The following values are calculated, not measured: minimum optical phonon frequency, mean nearest-neighbour distance and maximum zone-centre phonon frequency without LO shift for 14 crystals of space group F-43m, obtained with MACE-MPA-0 in MACE 0.3.16.

<table>
<tr><th>crystal</th><th>min. optical phonon at Γ (cm⁻¹)</th><th>mean nearest-neighbour distance (Å)</th><th>max. phonon at Γ, no LO shift (cm⁻¹)</th></tr>
<tr><td>MnCoOsSi</td><td>190.70</td><td>2.5139</td><td>291</td></tr>
<tr><td>ZnCoRuGe</td><td>171.01</td><td>2.5639</td><td>205</td></tr>
<tr><td>TiNi4SnO8</td><td>120.99</td><td>1.9603</td><td>648</td></tr>
<tr><td>LiGaIr4O8</td><td>83.99</td><td>2.0007</td><td>456</td></tr>
<tr><td>Au2PdSn</td><td>79.77</td><td>2.8874</td><td>116</td></tr>
<tr><td>ZnIn4CuO8</td><td>72.50</td><td>2.0975</td><td>551</td></tr>
<tr><td>TiCo4W</td><td>48.42</td><td>2.4833</td><td>356</td></tr>
<tr><td>TaAlAgIr</td><td>44.69</td><td>2.7584</td><td>223</td></tr>
<tr><td>InAu4P</td><td>−109.09</td><td>2.9339</td><td>197</td></tr>
<tr><td>BaHfTiSnO6</td><td>−135.67</td><td>2.1807</td><td>765</td></tr>
<tr><td>BeSO4</td><td>−160.62</td><td>1.4891</td><td>1146</td></tr>
<tr><td>LaHfAlPbO6</td><td>−174.61</td><td>2.1119</td><td>776</td></tr>
<tr><td>NaHfTiBiO6</td><td>−241.16</td><td>2.1365</td><td>855</td></tr>
<tr><td>KLaSnBiO6</td><td>−252.82</td><td>2.2507</td><td>712</td></tr>
</table>

Crystals with a higher maximum zone-centre phonon frequency without LO shift tend to have a smaller mean nearest-neighbour distance, although the trend is not strict. One departure from the trend: BaHfTiSnO6 has a higher maximum zone-centre phonon frequency without LO shift than LiGaIr4O8 (765 cm⁻¹ versus 456 cm⁻¹), while its mean nearest-neighbour distance is larger (2.1807 Å versus 2.0007 Å). At the upper end of the mean nearest-neighbour distance values is InAu4P with 2.9339 Å. At the lower end is BeSO4 with 1.4891 Å. The negative frequencies in this table are imaginary frequencies written in the usual way, and they show that the structure is unstable in this particular form.